These 10 crystals of space group P4/mmm are listed with their minimum direct gap, volume per atom, formation energy and effective electron mass, which we calculated with r2SCAN in the unnamed code.

```
crystal	minimum direct gap (eV)	volume per atom (Å³)	formation energy (eV/atom)	electron mass (mₑ)
HfTi2Pb3O9	2.0	12.870	-2.57	0.777
LaSc2S4I	1.0	30.777	-2.07	0.775
KTi2AlO6	2.0	11.174	-2.51	0.461
ZrTiO4	1.8	10.115	-3.32	1.937
ScInN2	1.4	12.047	-1.00	0.135
CaZrAl2O6	2.9	9.721	-3.22	0.641
YMg2TaO6	1.3	13.868	-2.47	0.305
Ba3ZrHf2O9	4.0	14.674	-3.64	0.547
LaSc2S4Cl	1.0	28.672	-2.22	0.712
Sr6CSN2	0.3	24.951	-0.49	0.111
```

A larger minimum direct gap usually comes with a lower formation energy here, with some exceptions. Take ScInN2 and LaSc2S4Cl: the minimum direct gap is larger for ScInN2 (1.4 eV against 1.0 eV), but the formation energy is higher (−1.00 eV/atom against −2.22 eV/atom). Split the table: the 6 crystals that contain oxygen average −2.96 eV/atom in formation energy, the remaining ones −1.45 eV/atom. The formation energy spans from Ba3ZrHf2O9, at −3.64 eV/atom, to Sr6CSN2, at −0.49 eV/atom.